# Results for point defects in crystals that contain phosphorus: maximum gap near the Fermi level and distance to the site's neighbours

The table below lists maximum gap near the Fermi level and distance to the site's neighbours for 15 point defects in crystals that contain phosphorus. All values were calculated at the PBE level with GPAW 26.7.0.

```
crystal     crystal structure                                           defect  max. gap near the Fermi level (eV)  mean distance to neighbours (Å)
Al2SbP                  P-4m2                       Sn-doped, cell of 32 atoms                               0.307                             2.64
Ga2AsP                    R3m                       In-doped, cell of 32 atoms                               0.502                             2.59
AlInP2                  P-4m2                                           25% Ge                               0.309                             2.58
P                           –                                  6.25% Sb, sheet                               0.855                             2.56
Ga2In2AsP3                 Pm                                           25% Cd                               0.297                             2.56
AlIn2As2P                  Cm                                         16.7% Si                               0.435                             2.54
GaAlP2                 Pmn2_1  25% Cd, +1.5% biaxial strain in the (001) plane                               1.354                             2.54
Al5As4P                  Imm2                       Ge-doped, cell of 30 atoms                               1.090                             2.47
Al5AsP4                   I-4                       Ge-doped, cell of 40 atoms                               1.391                             2.47
SiP                         –                Se-doped, sheet, cell of 36 atoms                               1.585                             2.42
Ga3AsP2                  P3m1                       Al-doped, cell of 24 atoms                               0.956                             2.40
AlP               zinc blende                       Zn-doped, cell of 32 atoms                               1.585                             2.39
NaLi2PS4                  I-4                       Se-doped, cell of 32 atoms                               2.251                             2.23
B6P                      R-3m                       Si-doped, cell of 28 atoms                               2.426                             1.97
AlPN2                       –                                  12.5% Ge, sheet                               1.202                             1.89
```

There is a tendency for the distance to the site's neighbours to be smaller in crystals whose maximum gap near the Fermi level is larger, with some exceptions. Se-doped SiP and AlPN2 with 12.5% Ge do not follow this tendency. Se-doped SiP has the larger maximum gap near the Fermi level (1.585 eV against 1.202 eV), but its distance to the site's neighbours (2.42 Å) is larger than that of AlPN2 with 12.5% Ge (1.89 Å). At the upper end of the distance to the site's neighbours range is Sn-doped Al2SbP with 2.64 Å. At the lower end is AlPN2 with 12.5% Ge with 1.89 Å.